The table lists the shear modulus and elastic constant C33 of 7 crystals that contain carbon, which we calculate with MACE-MPA-0 in MACE 0.3.16.

```json
[
  {"crystal": "NbV2C3", "structure": "P-3m1", "shear modulus (GPa)": 184.47, "C33 (GPa)": 523.9},
  {"crystal": "HfWCN", "structure": "R3m", "shear modulus (GPa)": 114.94, "C33 (GPa)": 388.4},
  {"crystal": "Nb2VCN2", "structure": "P-3m1", "shear modulus (GPa)": 132.86, "C33 (GPa)": 383.4},
  {"crystal": "Ru4Si3C", "structure": "R3", "shear modulus (GPa)": 74.29, "C33 (GPa)": 329.6},
  {"crystal": "ZrSiC2", "structure": "P6_3mc", "shear modulus (GPa)": 34.46, "C33 (GPa)": 221.1},
  {"crystal": "SiGePbC", "structure": "P3m1", "shear modulus (GPa)": 20.27, "C33 (GPa)": 134.6},
  {"crystal": "Li6SeC", "structure": "P-6m2", "shear modulus (GPa)": 18.43, "C33 (GPa)": 105.2}
]
```

Where the shear modulus is higher, the elastic constant C33 is usually higher too. Nb2VCN2 and HfWCN run against this tendency: Nb2VCN2 has the higher shear modulus of the two (132.86 GPa against 114.94 GPa), yet its elastic constant C33, 383.4 GPa, is lower than that of HfWCN, 388.4 GPa. NbV2C3 shows the highest elastic constant C33 in the table (523.9 GPa), while Li6SeC shows the lowest (105.2 GPa).